Crystals that contain gold: net spin moments per atom

The table holds 14 crystals that contain gold. It lists their net spin moments per atom. VASP was used to compute these with r2SCAN. The geometry of each crystal was first relaxed with PBE+U. The column for mean atomic mass needs no calculation. It follows directly from the formula.

<table>
<tr><th>crystal</th><th>structure</th><th>mean atomic mass (u)</th><th>net moment per atom (μB)</th></tr>
<tr><td>VMnAuF6</td><td>P4_2nm</td><td>46.32</td><td>0.78</td></tr>
<tr><td>MnAuF4</td><td>I4/mcm</td><td>54.65</td><td>0.67</td></tr>
<tr><td>Cs2MnAuF6</td><td>Fm-3m</td><td>63.17</td><td>0.40</td></tr>
<tr><td>CrAu2F6</td><td>P4_2/mnm</td><td>62.21</td><td>0.34</td></tr>
<tr><td>MgCrAu2F7</td><td>Imma</td><td>54.84</td><td>0.27</td></tr>
<tr><td>V4Cu3AuO12</td><td>R-3</td><td>39.17</td><td>0.11</td></tr>
<tr><td>NiAu10Pb3O12</td><td>C2</td><td>109.31</td><td>0.08</td></tr>
<tr><td>Ni2AgAuF7</td><td>Imma</td><td>50.47</td><td>0.03</td></tr>
<tr><td>Sr3VAuO6</td><td>R-3c</td><td>55.16</td><td>0.00</td></tr>
<tr><td>CrTlAu2F6</td><td>Fm-3m</td><td>76.43</td><td>0.00</td></tr>
<tr><td>VAuF6</td><td>P4_2/mcm</td><td>45.24</td><td>0.00</td></tr>
<tr><td>Mn2AgAuF6</td><td>P-1</td><td>52.87</td><td>0.00</td></tr>
<tr><td>CoAuSnF7</td><td>Cmcm</td><td>50.76</td><td>0.00</td></tr>
<tr><td>Ba4CrAuO6</td><td>Cmcm</td><td>74.52</td><td>0.00</td></tr>
</table>

No clear link between the net spin moment per atom and the mean atomic mass appears in this table. Consider the 4 crystals that contain manganese. On average their net spin moment per atom is 0.46 μB. The other crystals average 0.08 μB.